The effective electron mass, band gap and effective hole mass of crystals of space group Fm-3m that contain fluorine from calculation

Here we turn to 6 crystals of space group Fm-3m that contain fluorine. Their effective electron mass, band gap and effective hole mass, as listed in the table, come from calculations with r2SCAN performed in GPAW 26.7.0. As for the mean atomic mass, it follows from the formula alone and is not a product of the calculations.

```
crystal   mean atomic mass (u)  electron mass (mₑ)  band gap (eV)  hole mass (mₑ)
Rb2KInF6                 43.88                 0.6            6.2           2.224
K3InF6                   34.61                 0.6            6.1           2.160
Tl2SiF6                  61.20                 0.5            5.3           1.196
In2SnF6                  51.37                 0.6            3.5           2.004
CsTlF3                   78.86                 0.6            2.6           0.950
Cs2NiF6                  48.72                 4.7            2.5           4.191
```

The largest effective hole mass in the table, 4.191 mₑ, belongs to Cs2NiF6, whereas CsTlF3 has the smallest, 0.950 mₑ. Crystals with a larger effective hole mass tend to have a lower mean atomic mass. A comparison of Cs2NiF6 with K3InF6 runs the other way. With 4.191 mₑ against 2.160 mₑ, the effective hole mass of Cs2NiF6 is larger, while its mean atomic mass, 48.72 u against 34.61 u, is higher.